## Band gaps of crystals of space group I-4m2 that contain oxygen

This table holds the band gaps that I calculated for 11 crystals of space group I-4m2 that contain oxygen. The calculations were done with PBE in GPAW. Before these calculations, I had relaxed the crystal structures with PBEsol. I did not calculate the mean atomic mass. It is taken from the formula of each crystal.

| crystal | mean atomic mass (u) | band gap (eV) |
|---|---|---|
| ZrNbSi2O8 | 30.69 | 0.0 |
| Si2GeSnO8 | 31.29 | 1.6 |
| ZrSi2SnO8 | 32.84 | 2.9 |
| ScTaSi2O8 | 34.17 | 3.7 |
| ZrTiGe2O8 | 34.36 | 2.9 |
| YTaSi2O8 | 37.83 | 3.5 |
| TiSnO4 | 38.43 | 2.3 |
| VSbO4 | 39.45 | 0.0 |
| LaTaSi2O8 | 42.00 | 3.1 |
| YTaO4 | 55.64 | 2.6 |
| LaTaO4 | 63.98 | 2.4 |

Down the group, the band gap drops from one member to the next: ScTaSi2O8 3.7 eV, YTaSi2O8 3.5 eV, LaTaSi2O8 3.1 eV. In this table, knowing the mean atomic mass of a crystal tells me little about its band gap.

Band gaps calculated with PBE are usually smaller than measured ones.